Table of maximum atomic spin moment and gap between filled and empty levels for point defects in crystals that contain magnesium

Calculated maximum atomic spin moment and gap between filled and empty levels for 8 point defects in crystals that contain magnesium. Method: PBE0. Code: the unnamed code. Relaxation was done separately, with PBEsol.

```
crystal    crystal structure                                      defect  max. spin moment of an atom (μB)  gap between filled and empty levels (eV)
MgZn2O3                   Cm                  Cu-doped, cell of 36 atoms                              0.78                                       3.7
Mg4ZnO5                 C2/m                  Cu-doped, cell of 50 atoms                              0.76                                       4.2
MgTiGeO5                Amm2                  Au-doped, cell of 48 atoms                              0.49                                       2.6
Sr2MgB2S6               C2/m                   N-doped, cell of 33 atoms                              0.38                                       2.6
MgZn7O8                 P3m1                   P-doped, cell of 48 atoms                              0.29                                       0.0
MgZn5O6                 P3m1                  Ag-doped, cell of 36 atoms                              0.28                                       0.0
Mg3Zn2O5                R-3m  Mg vacancy (site 1 of 2), cell of 39 atoms                              0.25                                       0.0
Mg2SnS3                P-3m1                  Br-doped, cell of 54 atoms                              0.07                                       0.9
```

- Cu-doped MgZn2O3 has the largest maximum atomic spin moment in the table, 0.78 μB. Br-doped Mg2SnS3 has the smallest, 0.07 μB.
- Where the maximum atomic spin moment is larger, the gap between filled and empty levels is mostly larger as well.
- P-doped MgZn7O8 is an exception with respect to Br-doped Mg2SnS3. Its maximum atomic spin moment is larger (0.29 μB against 0.07 μB), but its gap between filled and empty levels is smaller (0.0 eV against 0.9 eV).